Here are 6 crystals with the Heusler structure that contain molybdenum. The columns show formation energy, lattice parameter a, density of states near the Fermi level and Fermi velocity. These are calculated values. The method is PBE, and the program is Quantum ESPRESSO.

```
crystal	formation energy (eV/atom)	a (Å)	DOS within 0.2 eV of the Fermi level (states/eV per atom)	mean Fermi velocity (×10⁵ m/s)
TaNbMo2	-0.15	6.453	0.616	7.66
TaWMo2	-0.13	6.396	0.464	7.17
Ta2CoMo	-0.13	6.311	0.688	3.48
TiTaMo2	-0.11	6.395	1.213	4.87
NbWMo2	-0.11	6.393	0.489	7.14
RuWMo2	0.19	6.280	1.305	3.82
```

Among these crystals, RuWMo2 has the highest formation energy. TaNbMo2 has the lowest one. The lattice parameter a and the formation energy tend to move in opposite directions. A larger lattice parameter a usually comes with a lower formation energy. TiTaMo2 and Ta2CoMo break this trend. TiTaMo2 has the larger lattice parameter a of the two, 6.395 Å against 6.311 Å. Yet its formation energy is higher: −0.11 eV/atom against −0.13 eV/atom. Split the table into two groups. The 3 crystals that contain tungsten have a mean formation energy of −0.02 eV/atom. The rest average −0.13 eV/atom.